Maximum shift of a host atom and outward shift of the neighbours for a set of point defects in crystals that contain germanium

The maximum shift of a host atom and outward shift of the neighbours of 16 point defects in crystals that contain germanium were computed with Tersoff in LAMMPS 22 Jul 2025. The table collects the results.

<table>
<tr><th>crystal</th><th>crystal structure</th><th>defect</th><th>max. shift of a host atom (Å)</th><th>mean outward shift of neighbours (Å)</th></tr>
<tr><td>SiGe11</td><td>Cm</td><td>Si-on-Ge antisite (site 3 of 11), cell of 36 atoms</td><td>0.03</td><td>-0.03</td></tr>
<tr><td>Si3Ge</td><td>P-4m2</td><td>Ge-on-Si antisite (next to 4 Si), cell of 32 atoms</td><td>0.03</td><td>0.03</td></tr>
<tr><td>SiGe3</td><td>P2_1/m</td><td>Si-on-Ge antisite (site 1 of 3), +2% biaxial strain in the (001) plane, cell of 32 atoms</td><td>0.04</td><td>-0.03</td></tr>
<tr><td>Si13Ge3</td><td>R3m</td><td>Si-on-Ge antisite (site 3 of 3), cell of 32 atoms</td><td>0.04</td><td>-0.03</td></tr>
<tr><td>SiGe7</td><td>Pmn2_1</td><td>Ge vacancy (site 6 of 7), cell of 31 atoms</td><td>0.11</td><td>0.08</td></tr>
<tr><td>SiGe15</td><td>P3m1</td><td>Ge vacancy (site 10 of 15), cell of 47 atoms</td><td>0.13</td><td>0.13</td></tr>
<tr><td>Ge</td><td>I4_1/amd</td><td>Ge vacancy, +0.5% biaxial strain in the (001) plane, cell of 31 atoms</td><td>0.14</td><td>0.14</td></tr>
<tr><td>SiGe5</td><td>Imm2</td><td>Si vacancy, cell of 29 atoms</td><td>0.15</td><td>0.13</td></tr>
<tr><td>SiGe</td><td>P2_1</td><td>Ge vacancy (site 1 of 8), cell of 31 atoms</td><td>0.17</td><td>0.10</td></tr>
<tr><td>Si3Ge7</td><td>Imm2</td><td>Ge vacancy (site 3 of 4), cell of 29 atoms</td><td>0.19</td><td>0.13</td></tr>
<tr><td>SiGe2</td><td>Imm2</td><td>Ge vacancy (next to 1 Ge and 3 Si), cell of 29 atoms</td><td>0.19</td><td>0.16</td></tr>
<tr><td>Si5Ge3</td><td>P-43m</td><td>Si vacancy (next to 4 Si), cell of 31 atoms</td><td>0.21</td><td>0.21</td></tr>
<tr><td>Si15Ge</td><td>P3m1</td><td>Si vacancy (site 12 of 15), cell of 47 atoms</td><td>0.25</td><td>0.14</td></tr>
<tr><td>Si7Ge3</td><td>Imm2</td><td>Ge vacancy (site 1 of 2), cell of 29 atoms</td><td>0.59</td><td>-0.16</td></tr>
<tr><td>Si2Ge</td><td>P3m1</td><td>Ge vacancy (site 1 of 4), cell of 47 atoms</td><td>0.67</td><td>-0.12</td></tr>
<tr><td>Si7Ge</td><td>R3</td><td>Si vacancy (site 3 of 3), cell of 31 atoms</td><td>1.11</td><td>-0.39</td></tr>
</table>

In this set, the maximum shift of a host atom does not follow the outward shift of the neighbours in any clear way.